Calculated density of states near the Fermi level and work function for films that contain vanadium

This table gathers the density of states near the Fermi level and work function of 9 films that contain vanadium, all computed at the r2SCAN+SOC level with the unnamed code. The geometries were not optimised in these calculations but taken from an earlier relaxation with r2SCAN.

```
crystal,crystal structure,film,DOS within 0.2 eV of the Fermi level (states/eV per atom),work function (eV)
VW3(010),Cmmm,6.7 Å,0.927,4.95
VIr3(311),Cu3Au type,6.9 Å,0.974,4.82
V8Au(110),I4/mmm,18.8 Å,1.145,4.67
VWN2(100),Imm2,7.0 Å,0.505,4.63
V2Ru3Ge2(11-20),R3m,10.4 Å,0.481,4.54
V4Pd5(001),I4/mmm,3.7 Å,1.109,4.43
Ta6V7(10-11),R-3m,12.8 Å,1.049,4.06
V4W3(101),I4/mmm,9.1 Å,0.995,3.99
V3Al2WC2(11-20),P3m1,5.8 Å,0.661,3.98
```

Of all the entries, V8Au(110) shows the highest density of states near the Fermi level and V2Ru3Ge2(11-20) the lowest: 1.145 states/eV per atom against 0.481 states/eV per atom. The density of states near the Fermi level does not appear to follow the work function in any recognisable way here. Although their work functions are almost equal (3.99 eV for V4W3(101), 3.98 eV for V3Al2WC2(11-20)), the two differ markedly in density of states near the Fermi level, at 0.995 states/eV per atom and 0.661 states/eV per atom.